Here we look at 10 crystals of two elements. Their Fermi velocity and density of states near the Fermi level, given in the table, come from calculations with r2SCAN+SOC carried out in the unnamed code. We start from structures that had already been relaxed with r2SCAN.

```
crystal     structure  mean Fermi velocity (×10⁵ m/s)  DOS within 0.2 eV of the Fermi level (states/eV per atom)
RuMo          WC type                           5.254                                                       0.84
TiPd             Pmma                           3.203                                                       1.05
Al2Pt    antifluorite                           9.793                                                       0.38
Ti2Pd          I4/mmm                           4.478                                                       0.59
ThPb             R-3m                           4.886                                                       0.68
NbRu2          I4/mmm                           4.606                                                       0.73
ThCd2          P6/mmm                           4.730                                                       0.76
PaC2           I4/mmm                           3.896                                                       0.76
CsO2           I4/mmm                           0.886                                                       2.17
VW3              Cmmm                           5.737                                                       0.45
```

The density of states near the Fermi level is highest for CsO2, at 2.17 states/eV per atom, and lowest for Al2Pt, at 0.38 states/eV per atom. If we order the crystals by Fermi velocity, the density of states near the Fermi level mostly decreases along the list, so a higher Fermi velocity tends to come with a lower density of states near the Fermi level. One exception is RuMo compared with Ti2Pd. Its Fermi velocity of 5.254 ×10⁵ m/s exceeds the 4.478 ×10⁵ m/s of Ti2Pd, while its density of states near the Fermi level of 0.84 states/eV per atom is higher than the 0.59 states/eV per atom of Ti2Pd.